# Crystals of space group R-3m and their calculated Debye temperature, formation energy, linear thermal expansion coefficient at 300 K and density

Listed below are the calculated Debye temperature, formation energy, linear thermal expansion coefficient at 300 K and density of 12 crystals of space group R-3m. The calculations were done with PET-OMAD-S in UPET.

| crystal | elastic Debye temperature (K) | formation energy (eV/atom) | linear thermal expansion at 300 K (×10⁻⁶/K) | density (g/cm³) |
|---|---|---|---|---|
| Hf2TiB6 | 751.1 | −1.0550 | 6 | 9.28 |
| TiNb2B6 | 912.8 | −0.9113 | 7 | 6.21 |
| LuHf2B6 | 654.4 | −0.9073 | 6 | 10.96 |
| TiTaC2 | 608.9 | −0.8816 | 7 | 10.07 |
| Ta2NbB6 | 662.6 | −0.7458 | 8 | 10.59 |
| MgHf2B6 | 720.5 | −0.7280 | 7 | 8.52 |
| CaGe2 | 341.7 | −0.5283 | 13 | 4.39 |
| TaMo2B6 | 694.8 | −0.4637 | 9 | 9.21 |
| CdSnSe2 | 213.3 | −0.4587 | 21 | 6.64 |
| Y2MgB6 | 796.7 | −0.4374 | 8 | 4.42 |
| AgBiS2 | 198.0 | −0.2709 | 23 | 7.45 |
| AgSbTe2 | 189.2 | −0.0815 | 27 | 7.46 |

Looking down the table, one sees that the formation energy mostly follows the linear thermal expansion coefficient at 300 K: crystals with a larger linear thermal expansion coefficient at 300 K usually have a higher formation energy. A comparison of CaGe2 with Y2MgB6 runs against this tendency: CaGe2 has a larger linear thermal expansion coefficient at 300 K (13 ×10⁻⁶/K against 8 ×10⁻⁶/K), and yet its formation energy, −0.5283 eV/atom, is lower than the −0.4374 eV/atom of Y2MgB6. For the 7 crystals that contain boron, the mean linear thermal expansion coefficient at 300 K comes to 7 ×10⁻⁶/K. The other crystals give a mean of 18 ×10⁻⁶/K.